### Films with (100) faces that contain copper, work function, density of states near the Fermi level, mean nearest-neighbour distance and surface energy

Calculated work function, density of states near the Fermi level, mean nearest-neighbour distance and surface energy of 16 films with (100) faces that contain copper are given below. Method: r2SCAN. Program: unnamed code.

| crystal | crystal structure | film | work function (eV) | DOS within 0.2 eV of the Fermi level (states/eV per atom) | mean nearest-neighbour distance (Å) | surface energy (J/m²) |
|---|---|---|---|---|---|---|
| Ca2CuO3(100) | Immm | 8.1 Å | 3.4 | 0.233 | 2.0023 | 1.680 |
| Cu3Sb(100) | Pmmn | 6.4 Å | 4.5 | 0.237 | 2.5505 | 0.731 |
| AlCu(100) | C2/m | 10.9 Å | 4.1 | 0.270 | 2.4427 | 1.714 |
| Al4Cu3(100) | C2/m | 17.4 Å | 4.4 | 0.328 | 2.5639 | 1.123 |
| YCu2Si2(100) | I4/mmm | 3.9 Å | 4.0 | 0.333 | 2.4511 | 1.698 |
| Al2Cu(100) | I4/mcm | 9.1 Å | 4.2 | 0.366 | 2.4605 | 1.478 |
| ZnGaCuIr(100) | I-4m2 | 7.6 Å | 4.5 | 0.375 | 2.5120 | 1.587 |
| Al6CuPt2(100) | I4/mmm | 8.3 Å | 4.5 | 0.421 | 2.4803 | 1.489 |
| Al5Cu3Ru2(100) | C2/m | 12.1 Å | 4.6 | 0.422 | 2.4817 | 2.251 |
| AlCu3Pt4(100) | I4/mmm | 3.9 Å | 5.2 | 0.430 | 2.5386 | 1.990 |
| Al4CuRu(100) | I422 | 11.9 Å | 4.3 | 0.434 | 2.4792 | 1.758 |
| NiCu5(100) | C2/m | 6.1 Å | 4.9 | 0.464 | 2.4854 | 1.612 |
| Ba2Cu3O5(100) | Cmmm | 4.0 Å | 3.9 | 0.478 | 2.0065 | 0.820 |
| YCu2(100) | Imma | 8.5 Å | 3.7 | 0.587 | 2.5720 | 1.436 |
| TiCu(100) | P4/nmm | 9.4 Å | 3.6 | 0.766 | 2.5409 | 2.259 |
| Cu2SiTe3(100) | Imm2 | 6.3 Å | 5.2 | 0.826 | 2.4962 | 0.309 |

The data show no clear dependence of surface energy on mean nearest-neighbour distance. Surface energy: maximum 2.259 J/m² (TiCu(100)), minimum 0.309 J/m² (Cu2SiTe3(100)).